# Computed elastic constant C44 and elastic constant C33 of crystals that contain niobium

Calculations with rev-vdW-DF2 in CP2K 2026.2 supplied the elastic constant C44 and elastic constant C33 of the 11 crystals that contain niobium shown in the table.

```
crystal	structure	C44 (GPa)	C33 (GPa)
NbMoSe3S	P3m1	9.7	53.44
ScNbN2Cl2	P-6m2	14.1	39.69
ScNbBr2N2	P-6m2	14.5	41.87
NbS2	CdI2 type	18.8	56.68
TaNbS4	P-6m2	19.2	58.01
NbAs	I4_1md	84.2	215.83
TaNbN	P4/nmm	88.5	404.64
NbP	I4_1md	104.2	268.97
HfNbCN	P4/mmm	145.7	576.35
ZrNbCN	P4/mmm	152.1	664.71
NbB2	P6/mmm	217.5	422.87
```

Of all entries, the highest elastic constant C33 belongs to ZrNbCN (664.71 GPa) and the lowest elastic constant C33 to ScNbN2Cl2 (39.69 GPa). A higher elastic constant C44 tends to go with a higher elastic constant C33, although not in every case. One departure from the trend concerns ScNbN2Cl2 and NbMoSe3S. The elastic constant C44 is 14.1 GPa for ScNbN2Cl2 and 9.7 GPa for NbMoSe3S, while the elastic constant C33 is 39.69 GPa and 53.44 GPa respectively, so the elastic constant C33 of ScNbN2Cl2 is lower. The 3 crystals that contain sulfur have a mean elastic constant C33 of 56.04 GPa. For the others, the mean is 329.37 GPa.